Runs with HSE06+D3(BJ)-ATM in the unnamed code give the gap between filled and empty levels and maximum atomic spin moment of 8 point defects in crystals that contain aluminium shown below. Structure relaxation precedes these calculations and uses PBEsol.

```
crystal    crystal structure                                                                     defect  gap between filled and empty levels (eV)  max. spin moment of an atom (μB)
AlGa3O6                   Cm                                 Ga vacancy (site 3 of 3), cell of 29 atoms                                      1.32                              0.77
ScAl2GaN4                 Pm    H interstitial, +3% biaxial strain in the (010) plane, cell of 33 atoms                                      0.71                              0.22
AlGaCu2O4               C2/m      Cd-doped, +2.4% biaxial strain in the (10-10) plane, cell of 32 atoms                                      0.00                              0.19
AlN                 wurtzite  Al interstitial, +1% biaxial strain in the (0001) plane, cell of 37 atoms                                      0.48                              0.04
TaVAl2O8                  Cm                                  O vacancy (site 7 of 8), cell of 35 atoms                                      1.22                              0.75
LaYAl2O6                 R32                                                 Cd-doped, cell of 40 atoms                                      0.00                              0.12
AlGaO3                    Cm                                                 Ti-doped, cell of 30 atoms                                      2.06                              0.63
Ba2TaAlO6              Fm-3m                                               Ta vacancy, cell of 39 atoms                                      0.00                              0.54
```

A larger gap between filled and empty levels mostly goes with a larger maximum atomic spin moment. Not every pair follows the rule. The gap between filled and empty levels of the Al interstitial in AlN is larger than that of Cd-doped AlGaCu2O4, 0.48 eV against 0.00 eV, yet its maximum atomic spin moment, 0.04 μB, is smaller than that of Cd-doped AlGaCu2O4, 0.19 μB.